Results for crystals that contain oxygen: minimum direct gaps

We calculated the minimum direct gaps of 16 crystals that contain oxygen with AM05, using VASP, and collected the results in this table. All geometries were relaxed with PBEsol first, and the values here were calculated on those. The mean atomic mass is taken from the formula rather than from the calculations. Not all of these crystals are necessarily possible to make. Calculations of this kind can't tell, and some of them exist only on paper.

| crystal | structure | minimum direct gap (eV) | mean atomic mass (u) |
|---|---|---|---|
| MgN2O6 | Pa-3 | 3.82 | 16.5 |
| SiO2 | P3_121 | 6.06 | 20.0 |
| ZnSiO3 | Ibam | 3.73 | 28.3 |
| Al2SnO5 | Cmcm | 3.42 | 31.6 |
| SrSc2TiO6 | R32 | 2.36 | 32.1 |
| ScZnGaO4 | R3m | 1.82 | 34.9 |
| GeO2 | P6_422 | 3.09 | 34.9 |
| LuScSi2O7 | C2 | 4.94 | 35.3 |
| TiSiSn2O8 | P3m1 | 3.07 | 36.8 |
| Sr2ZrSnO6 | P4/mmm | 3.86 | 48.1 |
| KSbO2 | C2/c | 1.86 | 48.2 |
| SbO2 | C2/c | 2.32 | 51.3 |
| KLiBi2O6 | R32 | 0.29 | 56.0 |
| SrTaNO2 | Ama2 | 1.29 | 62.9 |
| SrTaNO2 | C2/m | 1.13 | 62.9 |
| HfWO5 | I4mm | 1.50 | 63.2 |

The largest minimum direct gap in the table belongs to SiO2, at 6.06 eV, and the smallest minimum direct gap belongs to KLiBi2O6, at 0.29 eV. The minimum direct gap and the mean atomic mass mostly move in opposite directions, so a larger minimum direct gap usually means a lower mean atomic mass.

Sr2ZrSnO6 and SrSc2TiO6 go against the trend. With 3.86 eV against 2.36 eV, Sr2ZrSnO6 has the larger minimum direct gap, yet its mean atomic mass of 48.1 u is higher than the 32.1 u of SrSc2TiO6. For the 4 crystals that contain silicon, the mean minimum direct gap comes to 4.45 eV. The remaining crystals average 2.23 eV.